## Crystals of space group R-3m: minimum direct gap and effective hole mass

The table below lists the minimum direct gap and effective hole mass of 14 crystals of space group R-3m, calculated with WC in FLEUR. Structural relaxation was done beforehand, with PBEsol. The mean atomic mass needs no calculation, since it follows from the formula alone.

```
crystal    minimum direct gap (eV)  hole mass (mₑ)  mean atomic mass (u)
YSc2In2N5                     1.78            0.41                    48
YSc2Al2N5                     1.35            0.44                    30
LiYSe2                        2.57            0.60                    63
RbLaSe2                       2.48            0.61                    96
KLaSe2                        2.51            0.61                    84
Sc3Ga2N5                      1.55            0.64                    34
Ca2PBr                        1.71            0.67                    48
Ca2PCl                        1.64            0.70                    37
Al4C3                         1.97            0.74                    21
CaMgO2                        4.36            0.88                    24
KYO2                          4.23            1.04                    40
NaTlO2                        0.75            1.11                    65
NaLaSe2                       2.58            1.15                    80
NaCoO2                        1.00            4.27                    28
```

CaMgO2 has the largest minimum direct gap in the table, at 4.36 eV, whereas the smallest minimum direct gap belongs to NaTlO2, at 0.75 eV. For this set of crystals, the mean atomic mass neither rises nor falls consistently with the minimum direct gap. The mean minimum direct gap is 1.44 eV among the 3 crystals that contain sodium and 2.38 eV among the remainder. The minimum direct gap decreases steadily along the series NaLaSe2 2.58 eV, KLaSe2 2.51 eV, RbLaSe2 2.48 eV, in which a single element is replaced by the next one down its group.